Listed: maximum shift of a host atom and outward shift of the neighbours of 11 tin vacancies, computed with MACE-MPA-0 in MACE.

```
crystal,crystal structure,defect,max. shift of a host atom (Å),mean outward shift of neighbours (Å)
Sn,diamond,"Sn vacancy, cell of 31 atoms",0.505,-0.505
SiGeSn2,P3m1,"Sn vacancy (next to 1 Ge and 3 Sn), cell of 31 atoms",0.553,-0.484
Zn2HgSn3P6,P-4m2,"Sn vacancy (site 2 of 2), cell of 23 atoms",0.262,-0.261
Si5GeSn2,R3m,"Sn vacancy (site 1 of 2), cell of 31 atoms",2.555,-0.781
Si11Sn,R3,"Sn vacancy, cell of 47 atoms",0.390,-0.359
Si5Ge2Sn,R3m,"Sn vacancy, cell of 31 atoms",0.567,-0.460
Ge3Sn,P3m1,"Sn vacancy (site 2 of 2), cell of 31 atoms",0.545,-0.457
LaSn3,Cu3Au type,"Sn vacancy, cell of 31 atoms",0.099,-0.057
Na2CoSnO4,C2/m,"Sn vacancy, cell of 31 atoms",0.365,0.265
YAuSn,P6_3mc,"Sn vacancy, cell of 35 atoms",0.271,-0.103
PtSnSe4,–,"Sn vacancy, sheet, cell of 35 atoms",0.517,-0.213
```

The largest outward shift of the neighbours is found for the Sn vacancy in Na2CoSnO4 (0.265 Å), the smallest for the Sn vacancy in Si5GeSn2 (−0.781 Å). Where the outward shift of the neighbours is larger, the maximum shift of a host atom is usually smaller. Against this trend, the maximum shift of a host atom of the Sn vacancy in Si5Ge2Sn (0.567 Å) is larger than that of the Sn vacancy in Sn (0.505 Å), even though the outward shift of the neighbours of the Sn vacancy in Si5Ge2Sn (−0.460 Å) is larger than that of the Sn vacancy in Sn (−0.505 Å). The mean outward shift of the neighbours is −0.545 Å for the 4 crystals that contain germanium and −0.176 Å for all others.